**Mean nearest-neighbour distance and degree of spin polarisation near the Fermi level calculated for crystals of two elements**

Calculations with PBE in VASP give the mean nearest-neighbour distance and degree of spin polarisation near the Fermi level of the 10 crystals of two elements listed in the table below.

<table>
<tr><th>crystal</th><th>mean nearest-neighbour distance (Å)</th><th>degree of spin polarisation (%)</th></tr>
<tr><td>MnRu3 (Pmmm)</td><td>2.63</td><td>6</td></tr>
<tr><td>MnFe5 (P-3m1)</td><td>2.46</td><td>11</td></tr>
<tr><td>MnZn3 (P-6m2)</td><td>2.65</td><td>14</td></tr>
<tr><td>CrPd3 (R-3m)</td><td>2.64</td><td>25</td></tr>
<tr><td>LuMn2 (cubic Laves)</td><td>2.66</td><td>39</td></tr>
<tr><td>CoCu5 (P4/mmm)</td><td>2.53</td><td>48</td></tr>
<tr><td>Fe4Co3 (R-3m)</td><td>2.50</td><td>64</td></tr>
<tr><td>FeCo (C2/m)</td><td>2.44</td><td>66</td></tr>
<tr><td>FeCo7 (P4/mmm)</td><td>2.47</td><td>70</td></tr>
<tr><td>SmCd (CsCl type)</td><td>3.38</td><td>84</td></tr>
</table>

Of all the crystals in the table, SmCd has the largest mean nearest-neighbour distance, 3.38 Å, and FeCo the smallest, 2.44 Å. If one sorts the table by degree of spin polarisation near the Fermi level, the mean nearest-neighbour distance shows no clear pattern along the list.